Using VASP 6.6.1 with TM, density, minimum direct gap and lattice parameter a were calculated for 6 crystals of space group R-3m that contain nitrogen. The table gives the results. Unlike the other columns, the mean atomic mass needs no calculation, only the formula.

```
crystal  density (g/cm³)  minimum direct gap (eV)   a (Å)  mean atomic mass (u)
MgTiN2             4.261                    1.531  3.0106                    25
MgCN2              2.488                    4.671  3.2403                    16
MgZrN2             5.235                    2.092  3.2082                    36
NbCuN2             6.227                    0.613  3.1205                    46
MgHfN2             8.655                    2.381  3.1692                    58
NbAgN2             7.128                    0.910  3.1235                    57
```

Of all entries, MgHfN2 has the highest density (8.655 g/cm³) and MgCN2 the lowest (2.488 g/cm³). There is no exception here: the density follows the order of the mean atomic mass throughout. Down one group of the periodic table the density goes up step by step: MgTiN2 4.261 g/cm³, MgZrN2 5.235 g/cm³, MgHfN2 8.655 g/cm³.